In this example, CP2K 2026.2 and PBEsol were used to calculate the Fermi velocity, density of states near the Fermi level and lattice parameter a for 14 crystals of the CsCl type, and the results are collected in the table below.

```json
[
  {"crystal": "MgAu", "mean Fermi velocity (×10⁵ m/s)": 13.5, "DOS within 0.2 eV of the Fermi level (states/eV per atom)": 0.261, "a (Å)": 3.270},
  {"crystal": "LiAg", "mean Fermi velocity (×10⁵ m/s)": 10.2, "DOS within 0.2 eV of the Fermi level (states/eV per atom)": 0.296, "a (Å)": 3.111},
  {"crystal": "ZrRu", "mean Fermi velocity (×10⁵ m/s)": 7.0, "DOS within 0.2 eV of the Fermi level (states/eV per atom)": 0.308, "a (Å)": 3.243},
  {"crystal": "InPd", "mean Fermi velocity (×10⁵ m/s)": 10.5, "DOS within 0.2 eV of the Fermi level (states/eV per atom)": 0.347, "a (Å)": 3.262},
  {"crystal": "GaAg", "mean Fermi velocity (×10⁵ m/s)": 11.6, "DOS within 0.2 eV of the Fermi level (states/eV per atom)": 0.356, "a (Å)": 3.239},
  {"crystal": "GaNi", "mean Fermi velocity (×10⁵ m/s)": 6.9, "DOS within 0.2 eV of the Fermi level (states/eV per atom)": 0.438, "a (Å)": 2.878},
  {"crystal": "MnAu", "mean Fermi velocity (×10⁵ m/s)": 6.7, "DOS within 0.2 eV of the Fermi level (states/eV per atom)": 0.556, "a (Å)": 3.170},
  {"crystal": "TaCo", "mean Fermi velocity (×10⁵ m/s)": 3.3, "DOS within 0.2 eV of the Fermi level (states/eV per atom)": 0.693, "a (Å)": 3.043},
  {"crystal": "MnHg", "mean Fermi velocity (×10⁵ m/s)": 4.7, "DOS within 0.2 eV of the Fermi level (states/eV per atom)": 0.748, "a (Å)": 3.284},
  {"crystal": "GaRu", "mean Fermi velocity (×10⁵ m/s)": 4.9, "DOS within 0.2 eV of the Fermi level (states/eV per atom)": 0.888, "a (Å)": 3.002},
  {"crystal": "ZrPt", "mean Fermi velocity (×10⁵ m/s)": 5.8, "DOS within 0.2 eV of the Fermi level (states/eV per atom)": 0.956, "a (Å)": 3.316},
  {"crystal": "CuPd", "mean Fermi velocity (×10⁵ m/s)": 3.1, "DOS within 0.2 eV of the Fermi level (states/eV per atom)": 1.043, "a (Å)": 2.973},
  {"crystal": "LaCd", "mean Fermi velocity (×10⁵ m/s)": 3.4, "DOS within 0.2 eV of the Fermi level (states/eV per atom)": 1.231, "a (Å)": 3.886},
  {"crystal": "NiPt", "mean Fermi velocity (×10⁵ m/s)": 3.1, "DOS within 0.2 eV of the Fermi level (states/eV per atom)": 1.687, "a (Å)": 2.950}
]
```

- One trend stands out: when the Fermi velocity is higher, the density of states near the Fermi level is in most cases lower.
- Looking closely, ZrPt and TaCo do not fit the pattern. The Fermi velocity is 5.8 ×10⁵ m/s for ZrPt and 3.3 ×10⁵ m/s for TaCo, while the density of states near the Fermi level is 0.956 states/eV per atom for ZrPt and 0.693 states/eV per atom for TaCo, so the density of states near the Fermi level of ZrPt is higher.
- For a further exception, take GaAg and LiAg. You would expect GaAg, with the higher Fermi velocity of 11.6 ×10⁵ m/s against 10.2 ×10⁵ m/s, to follow the trend. Its density of states near the Fermi level, however, is higher: 0.356 states/eV per atom for GaAg compared with 0.296 states/eV per atom for LiAg.
- The highest density of states near the Fermi level belongs to NiPt, at 1.687 states/eV per atom. At the other end sits MgAu, whose density of states near the Fermi level of 0.261 states/eV per atom is the lowest in the table.